Table of maximum gap near the Fermi level and change in volume per atom for point defects in crystals that contain hafnium

I ran rVV10 calculations in the unnamed plane-wave code for 11 point defects in crystals that contain hafnium, and the table gives their maximum gap near the Fermi level and change in volume per atom.

| crystal | crystal structure | defect | max. gap near the Fermi level (eV) | change in volume (%) |
|---|---|---|---|---|
| Hf2SnSe3S3 | P3m1 | Al-doped, cell of 36 atoms | 0.2 | −2.585 |
| Zr2Hf3SeS9 | Cm | As-doped, cell of 30 atoms | 0.3 | −0.240 |
| HfS2 | CdI2 type | Sr-doped, cell of 27 atoms | 1.1 | 2.192 |
| HfPtSn2S8 | P3m1 | Se-doped, cell of 36 atoms | 0.6 | 0.676 |
| ZrHfTiS6 | P3m1 | Se-doped, cell of 36 atoms | 0.5 | 0.739 |
| ZrHfO4 | P-4m2 | 25% Y | 4.1 | 2.166 |
| HfSnSe2S2 | P3m1 | As-doped, cell of 24 atoms | 0.4 | 0.003 |
| Hf2PtS6 | P-3m1 | I-doped, cell of 36 atoms | 0.6 | 2.147 |
| HfSe2 | CdI2 type | 5.56% In | 0.4 | 0.191 |
| HfS3 | P2_1/m | Te-doped, cell of 32 atoms | 0.9 | 2.508 |
| ZrHf2Se4S2 | Cm | Br-doped, cell of 27 atoms | 0.7 | 0.680 |

In this set, ZrHfO4 with 25% Y has the largest maximum gap near the Fermi level and Al-doped Hf2SnSe3S3 the smallest maximum gap near the Fermi level, with values of 4.1 eV and 0.2 eV. Crystals with a larger change in volume per atom mostly have a larger maximum gap near the Fermi level as well. An exception to this is Te-doped HfS3. Its change in volume per atom (2.508 %) is larger than that of ZrHfO4 with 25% Y (2.166 %), yet its maximum gap near the Fermi level (0.9 eV) is smaller than the 4.1 eV of ZrHfO4 with 25% Y.